Here we collect outward shift of the neighbours, defect formation energy, maximum shift of a host atom and density of states near the Fermi level of 12 point defects in crystals that contain sulfur, each value calculated with r2SCAN+D3(BJ) using the unnamed code.

| crystal | crystal structure | defect | mean outward shift of neighbours (Å) | defect formation energy (eV) | max. shift of a host atom (Å) | DOS within 0.4 eV of the Fermi level (states/eV per atom) |
|---|---|---|---|---|---|---|
| NbWMo2S8 | Cm | S vacancy (site 1 of 8), cell of 23 atoms | −0.025 | 3.73 | 0.0 | 0.3 |
| ReMo3Se2S6 | Cm | Mo vacancy (site 2 of 3), cell of 23 atoms | −0.021 | 5.81 | 0.5 | 0.4 |
| ZrHfTe2S2 | P3m1 | Hf vacancy, cell of 23 atoms | −0.021 | 5.15 | 0.4 | 0.2 |
| TaSn2Se4S2 | P3m1 | Se vacancy (site 2 of 4), cell of 35 atoms | −0.017 | 1.70 | 0.7 | 0.2 |
| Pt3SnSe6S2 | P3m1 | Se vacancy (site 5 of 6), cell of 35 atoms | −0.013 | 2.14 | 0.1 | 0.2 |
| ReMo3TeS7 | P3m1 | S vacancy (site 6 of 7), cell of 35 atoms | 0.014 | 3.30 | 0.1 | 0.2 |
| NbMoS4 | P-6m2 | Nb vacancy, −1.2% biaxial strain in the (0001) plane, cell of 23 atoms | 0.023 | 5.75 | 0.1 | 0.3 |
| NbW2MoS8 | Pmm2 | W vacancy (site 2 of 2), cell of 23 atoms | 0.045 | 6.88 | 0.1 | 0.5 |
| Zr3PtTe4S4 | Pm | S vacancy (site 3 of 4), cell of 23 atoms | 0.045 | 4.16 | 0.1 | 0.3 |
| Hf2TeSe2S | Pm | Hf vacancy (next to 2 S, 3 Se and 1 Te), cell of 23 atoms | 0.096 | 6.96 | 0.6 | 0.3 |
| TaPt3Se4S4 | P3m1 | Pt vacancy (site 1 of 3), cell of 35 atoms | 0.106 | 4.14 | 0.3 | 0.4 |
| GeSeS | P-3m1 | Se vacancy, cell of 53 atoms | 0.232 | 0.60 | 0.2 | 0.1 |

We find no clear link between the outward shift of the neighbours and the maximum shift of a host atom for these crystals. The Se vacancy in GeSeS has the largest outward shift of the neighbours in the table, at 0.232 Å, and the S vacancy in NbWMo2S8 the smallest, at −0.025 Å.